For this sheet I ran LDA (VWN) calculations in FLEUR MaX-R8.1 on 9 crystals of space group R-3m that contain oxygen. The table gives the resulting minimum direct gaps. Before these calculations, I relaxed the crystal structures with r2SCAN. The mean atomic mass is not a result of my calculations. It follows directly from the formula.

| crystal | mean atomic mass (u) | minimum direct gap (eV) |
|---|---|---|
| AgBiO2 | 87.21 | 2.0 |
| Cs2O | 93.94 | 1.3 |
| LaZnPO | 62.82 | 1.0 |
| ZrHfO4 | 55.62 | 3.5 |
| LuOF | 69.99 | 4.9 |
| HfSnO4 | 60.20 | 2.7 |
| CuRhO2 | 49.61 | 0.9 |
| MgZnO2 | 30.42 | 3.0 |
| InAgO2 | 63.67 | 0.9 |

Sorting the crystals by minimum direct gap does not bring their mean atomic mass into any recognisable order.